Each row is one of 7 crystals of three elements. The columns hold maximum zone-centre phonon frequency without LO shift, density and minimum optical phonon frequency. The values come from r2SCAN calculations run in GPAW.

| crystal | max. phonon at Γ, no LO shift (cm⁻¹) | density (g/cm³) | min. optical phonon at Γ (cm⁻¹) |
|---|---|---|---|
| Pb3Te2Se (P-3m1) | 131 | 8.06 | 15.98 |
| Pb2SeS (P3m1) | 206 | 7.49 | 29.49 |
| ZnCd3Se4 (Pm) | 205 | 5.50 | 32.89 |
| GaInAs2 (R3m) | 253 | 5.41 | 52.44 |
| LiSbSe2 (Cm) | 233 | 4.89 | 25.32 |
| Cs2BrCl (Heusler) | 97 | 4.16 | 59.47 |
| NaAlH4 (I4_1/a) | 1825 | 1.35 | 130.51 |

Where the density is higher, the minimum optical phonon frequency is usually lower. ZnCd3Se4 and LiSbSe2 are one exception to this. The density of ZnCd3Se4 is higher (5.50 g/cm³ against 4.89 g/cm³). Its minimum optical phonon frequency is higher (32.89 cm⁻¹ against 25.32 cm⁻¹).